### Calculated values of minimum optical phonon frequency and Poisson's ratio: crystals of space group Pmm2 that contain hafnium

The table lists the minimum optical phonon frequency and Poisson's ratio of 15 crystals of space group Pmm2 that contain hafnium, calculated with PET-OMat-S in UPET 0.3.1.

```
crystal,min. optical phonon at Γ (cm⁻¹),Poisson's ratio
YHfNbAl,69.38,0.4230
LuHfNbAl,60.21,0.3849
ScHf2V,55.78,0.3758
HfNbW2Si4,44.47,0.3423
HfTiCuAs3,65.20,0.3362
HfTiCuSb3,65.06,0.2910
Zr2HfVN4,97.59,0.2823
LaZrHf2,60.00,0.2814
Hf3Nb5N8,95.08,0.2745
ScZrHf2,82.70,0.2477
LuZrHf2,74.30,0.2331
DyZrHf2,75.07,0.2276
HfTa2NbN4,136.75,0.2242
HfCrN2,195.39,0.2213
ErZrHf2,76.45,0.2190
```

Where the minimum optical phonon frequency is higher, the Poisson's ratio is usually lower, although the relation is not strict. YHfNbAl and LaZrHf2 run against this trend. The minimum optical phonon frequency of YHfNbAl is higher (69.38 cm⁻¹ versus 60.00 cm⁻¹), while its Poisson's ratio is higher (0.4230 versus 0.2814).